For 11 crystals that contain titanium I computed the basal-plane lattice thermal conductivity at 300 K and density with PET-OMat-S in UPET. The table gives the results. Only the mean atomic mass is not a calculated quantity here, since it follows from the formula. Calculations of this kind leave open whether all of these crystals can be made. Some have only been proposed on paper.

| crystal | structure | basal-plane lattice thermal conductivity at 300 K (W/(m K)) | mean atomic mass (u) | density (g/cm³) |
|---|---|---|---|---|
| TiSi2C3 | P3m1 | 127.5 | 23.3 | 3.39 |
| TiSiC2 | R3m | 101.8 | 25.0 | 3.48 |
| TiSiO4 | I-4m2 | 18.0 | 23.3 | 3.74 |
| MgTiO3 | R3c | 9.4 | 24.0 | 3.79 |
| MgTiO3 | R-3 | 9.1 | 24.0 | 3.78 |
| TiO2 | I4_1/amd | 9.0 | 26.6 | 3.77 |
| Ba2HfTiO6 | P4mm | 6.1 | 59.7 | 7.01 |
| Ba2TiSnO6 | P4mm | 5.4 | 53.7 | 6.32 |
| Ba2ZrTiO6 | P4mm | 5.1 | 51.0 | 5.95 |
| CdTiO3 | R-3 | 4.4 | 41.7 | 5.63 |
| HfTiO4 | I4_1/amd | 1.6 | 48.4 | 6.51 |

Broadly, the density falls as the basal-plane lattice thermal conductivity at 300 K rises across the table, though not in every case. Ba2HfTiO6 and CdTiO3 go against this. Ba2HfTiO6 has the higher basal-plane lattice thermal conductivity at 300 K of the two (6.1 W/(m K) against 4.4 W/(m K)), but its density of 7.01 g/cm³ is higher than the 5.63 g/cm³ of CdTiO3. The highest basal-plane lattice thermal conductivity at 300 K I found is that of TiSi2C3 (127.5 W/(m K)). The lowest basal-plane lattice thermal conductivity at 300 K is that of HfTiO4 (1.6 W/(m K)). The mean basal-plane lattice thermal conductivity at 300 K is 82.4 W/(m K) for the 3 crystals that contain silicon and 6.3 W/(m K) for the remaining ones.